The table holds calculated band gaps for 8 crystals of four elements. The method was HSE06@PBE, and the program was GPAW 26.7.0. Structure relaxation was done earlier, with PBEsol. Note the mean atomic mass column. It is taken from the formula, not from the calculations.

| crystal | structure | band gap (eV) | mean atomic mass (u) |
|---|---|---|---|
| Al5GaSb3As3 | Pm | 1.2 | 66 |
| AgAuRe2O8 | I-4 | 2.5 | 67 |
| NaYSn2O6 | P4/mmm | 3.3 | 45 |
| Al2BAs2P | I-4m2 | 1.4 | 41 |
| NaLiSb2F12 | R-3m | 7.4 | 31 |
| Cs2MgH2F2 | I4/mmm | 5.0 | 47 |
| Mg3CdH2F6 | C2/m | 6.5 | 25 |
| Pb4TeSe2S | Cm | 0.7 | 143 |

- Of all the crystals, NaLiSb2F12 has the largest band gap. It is 7.4 eV. At the other end stands Pb4TeSe2S, with 0.7 eV.
- There is a trend. A larger band gap tends to go with a lower mean atomic mass.
- The trend has exceptions. One is Cs2MgH2F2. Its band gap is 5.0 eV, above the 1.4 eV of Al2BAs2P. But its mean atomic mass, 47 u, is higher than the 41 u of Al2BAs2P.
- The mean band gap is 6.3 eV for the 3 crystals that contain fluorine. For the others it is 1.8 eV.

Keep in mind that calculations of this kind cannot tell us whether every crystal here can be made. Some are known only on paper.